I calculated the mean nearest-neighbour distance, density and formation energy for 18 crystals of space group I-4m2 with SevenNet-0, using SevenNet, and list the results below. I did not calculate the mean atomic mass. It follows from the chemical formula. I cannot tell from these calculations whether every crystal listed can be made, and some are known only on paper.

```
crystal	mean nearest-neighbour distance (Å)	density (g/cm³)	mean atomic mass (u)	formation energy (eV/atom)
SiSn	2.84	5.488	73	0.410
TaGe	2.61	11.725	127	0.085
Bi2TeSe2	2.90	6.298	141	-0.141
Ga2PbTe4	2.78	6.271	122	-0.152
GaIn4As2P3	2.56	4.847	77	-0.242
Ga2InP3	2.42	4.269	58	-0.340
TaAl2Ru	2.78	9.028	84	-0.477
SrMnAgAs2	2.80	5.825	80	-0.488
CsKINO8	1.81	3.217	37	-0.538
HfMoCN	2.15	11.025	75	-0.784
HfNiIrSi2	2.44	10.990	97	-0.816
TiSnO4	2.00	4.882	38	-2.312
HfSi2GeO8	1.71	5.816	36	-2.525
Hf2SiSnO8	1.85	7.184	53	-2.783
ErScP2O8	1.67	4.871	34	-3.006
ZrHfTi2O8	1.87	5.433	41	-3.187
ZrTiO4	2.00	4.206	34	-3.191
HfTiO4	2.00	6.177	48	-3.310
```

As a rule, a larger mean nearest-neighbour distance goes with a higher mean atomic mass in this table, with some exceptions. SiSn and HfNiIrSi2 go against this: SiSn has the larger mean nearest-neighbour distance of the two (2.84 Å against 2.44 Å), yet its mean atomic mass is lower (73 u against 97 u). Another case I noted: the mean nearest-neighbour distance of SrMnAgAs2 is larger than that of TaGe (2.80 Å and 2.61 Å), while its mean atomic mass, at 80 u, is lower than the 127 u I obtained for TaGe.